Listed below are the band gaps of 14 crystals of three elements, as obtained from calculations at the B3LYP level with Quantum ESPRESSO 7.5. The calculations were performed on structures that had been relaxed with PBEsol beforehand. The mean atomic mass given in the table is not a calculated quantity. It follows directly from the chemical formula.

| crystal | structure | mean atomic mass (u) | band gap (eV) |
|---|---|---|---|
| K2PtBr4 | P4/mmm | 84.70 | 3.1 |
| HfSiC2 | P6_3mc | 57.65 | 2.3 |
| BaCa3S4 | Pm-3m | 48.23 | 3.5 |
| BaTiO3 | R3m | 46.64 | 4.2 |
| BaTiO3 | Amm2 | 46.64 | 4.0 |
| LaAlO3 | P3m1 | 42.78 | 4.4 |
| K4ZnP2 | R-3m | 40.53 | 2.1 |
| V2Cd2O7 | C2/m | 39.88 | 4.2 |
| Rb3KH4 | Pm-3m | 37.44 | 4.1 |
| YScO3 | R-3 | 36.37 | 6.5 |
| Mg5CdS6 | P31m | 35.52 | 4.5 |
| YAlO3 | R-3 | 32.78 | 6.9 |
| Si2N2O | Cmc2_1 | 20.04 | 6.9 |
| NaLiH2 | P4/mmm | 7.99 | 5.5 |

Of the crystals in the table, 7 contain oxygen. Their band gap averages 5.3 eV, against 3.6 eV for the others. For most pairs of crystals in the table, the one with the larger band gap has the lower mean atomic mass.

An exception is BaCa3S4. Its band gap (3.5 eV) is larger than that of K4ZnP2 (2.1 eV), yet its mean atomic mass, 48.23 u, is higher than the 40.53 u of K4ZnP2. LaAlO3 and Rb3KH4 likewise do not follow the tendency. LaAlO3 shows the larger band gap, 4.4 eV compared with 4.1 eV for Rb3KH4, but its mean atomic mass, 42.78 u, is higher than the 37.44 u of Rb3KH4.